Volume per atom, refractive index, band gap and static permittivity for a set of crystals of space group Pnnm

Below are the calculated volume per atom, refractive index, band gap and static permittivity of 10 crystals of space group Pnnm. All values were obtained with r2SCAN in the unnamed code.

| crystal | volume per atom (Å³) | long-wavelength refractive index | band gap (eV) | static relative permittivity |
|---|---|---|---|---|
| SrCl2 | 32.9 | 1.58 | 6.06 | 6.78 |
| InSe | 27.7 | 3.12 | 1.26 | 15.97 |
| AlSe | 26.7 | 2.45 | 1.90 | 8.67 |
| GaSe | 26.3 | 2.75 | 1.51 | 11.40 |
| InS | 24.9 | 2.80 | 1.79 | 13.63 |
| AlS | 23.2 | 2.30 | 2.12 | 7.99 |
| GaS | 22.8 | 2.52 | 2.13 | 10.15 |
| Mg2C3 | 12.5 | 2.27 | 1.99 | 10.15 |
| SiN | 12.5 | 2.20 | 2.05 | 7.78 |
| CN | 6.1 | 2.25 | 4.13 | 6.52 |

In most cases, a higher static permittivity goes with a smaller band gap. The tendency does not hold for GaS and SiN. The static permittivity of GaS is higher, 10.15 against 7.78, but its band gap, 2.13 eV, is larger than that of SiN, 2.05 eV. The mean band gap is 1.56 eV among the 3 crystals that contain selenium and 2.90 eV among the others.